Values of maximum atomic orbital moment and net spin moment per atom are given for 7 crystals that contain fluorine. They were obtained from PBEsol+SOC calculations run in VASP. The geometries were taken from a prior relaxation with r2SCAN. Unlike the other columns, the mean atomic mass requires no calculation beyond the formula.

```
crystal       structure  max. orbital moment of an atom (μB)  mean atomic mass (u)  net moment per atom (μB)
Ba2Fe2Se2OF2     I4/mmm                                 0.07                 66.48                      0.89
CaFeSbF          P4/nmm                                 0.10                 59.17                      0.63
HfVF6             Fm-3m                                 0.06                 42.93                      0.37
CoPtF6              R-3                                 0.10                 46.00                      0.37
HfTiF6            Fm-3m                                 0.08                 42.54                      0.25
CaCoF6             R-3m                                 0.20                 26.62                      0.12
BaCoF6             R-3m                                 0.23                 38.78                      0.12
```

The table shows a broad inverse relation between maximum atomic orbital moment and net spin moment per atom: a larger maximum atomic orbital moment usually accompanies a smaller net spin moment per atom. A deviation: CaFeSbF has maximum atomic orbital moment 0.10 μB and net spin moment per atom 0.63 μB, while HfVF6 has maximum atomic orbital moment 0.06 μB and net spin moment per atom 0.37 μB. Although the maximum atomic orbital moment of CaFeSbF is larger, its net spin moment per atom is larger. Within the table, the 3 crystals that contain cobalt show a mean maximum atomic orbital moment of 0.18 μB, compared with 0.08 μB for those that do not.